## Point defects in crystals that contain caesium: outward shift of the neighbours, maximum gap near the Fermi level and maximum shift of a host atom

Here we look at 13 point defects in crystals that contain caesium. Their outward shift of the neighbours, maximum gap near the Fermi level and maximum shift of a host atom were calculated with PBE, using GPAW, and are given in the table.

| crystal | crystal structure | defect | mean outward shift of neighbours (Å) | max. gap near the Fermi level (eV) | max. shift of a host atom (Å) |
|---|---|---|---|---|---|
| CsH | CsCl type | Cs vacancy, cell of 31 atoms | 0.14 | 2.57 | 0.384 |
| CsI | CsCl type | Cs vacancy, cell of 31 atoms | 0.13 | 3.74 | 0.251 |
| CsGaS2 | C2/c | Cs vacancy, cell of 31 atoms | 0.10 | 3.17 | 0.383 |
| Cs2CdHgF6 | Fm-3m | Cs vacancy, cell of 29 atoms | 0.08 | 1.98 | 0.122 |
| Cs2InAgBr6 | Fm-3m | Cs vacancy, cell of 29 atoms | 0.07 | 0.49 | 0.129 |
| Cs2Na2TeS | P4mm | S vacancy, cell of 23 atoms | 0.07 | 1.34 | 0.191 |
| CsAuBr3 | I4/mmm | Cs vacancy, cell of 29 atoms | 0.06 | 1.11 | 0.146 |
| Cs3RbCl4 | Cmmm | Cs-on-Rb antisite, cell of 32 atoms | 0.05 | 5.02 | 0.053 |
| CsCdF3 | cubic perovskite | F vacancy, cell of 34 atoms | 0.04 | 2.84 | 0.124 |
| Cs3SbAsI9 | P3m1 | Cs vacancy (site 1 of 3), cell of 27 atoms | 0.01 | 1.30 | 0.200 |
| CsP4F13 | I-4 | F vacancy (site 3 of 4), cell of 35 atoms | 0.00 | 3.47 | 0.367 |
| Cs2HfI6 | Fm-3m | Hf vacancy, cell of 35 atoms | -0.03 | 0.64 | 1.933 |
| CsAuSe | Cmcm | Cs vacancy, cell of 23 atoms | -0.05 | 1.84 | 0.571 |

Looking at the maximum shift of a host atom, the two ends are the Hf vacancy in Cs2HfI6 (1.933 Å) and the Cs-on-Rb antisite in Cs3RbCl4 (0.053 Å). Comparing the outward shift of the neighbours with the maximum shift of a host atom does not show a clear pattern for these crystals. The 3 crystals that contain iodine have a mean maximum shift of a host atom of 0.795 Å, compared with 0.247 Å for the others.